# Calculated density and volume per atom of crystals of space group P4/nmm

We look at the density and volume per atom of 11 crystals of space group P4/nmm. The numbers are calculated, not measured. The method is PBE, and the program is Quantum ESPRESSO 7.5.

\begin{tabular}{lrr}
\hline
crystal & density (g/cm³) & volume per atom (Å³) \\
\hline
CrWN & 12.8 & 10.8 \\
Bi & 9.9 & 35.0 \\
CuHgAs & 9.9 & 19.0 \\
SrTiBePb2 & 7.5 & 24.7 \\
TiAg & 7.4 & 17.5 \\
LaZn2InAs & 6.8 & 22.4 \\
WO3 & 6.8 & 14.2 \\
ScHgC2 & 6.7 & 16.7 \\
LaHO & 5.5 & 15.6 \\
LiZnSb & 5.1 & 21.0 \\
BaHCl & 4.0 & 23.8 \\
\hline
\end{tabular}

CrWN has the highest density here, 12.8 g/cm³. BaHCl has the lowest, 4.0 g/cm³. In this table, knowing the volume per atom of a crystal tells us little about its density. One rule links the quantities. Density equals mean atomic mass over volume per atom. In u and Å³, a factor of 1.6605 converts the result to g/cm³.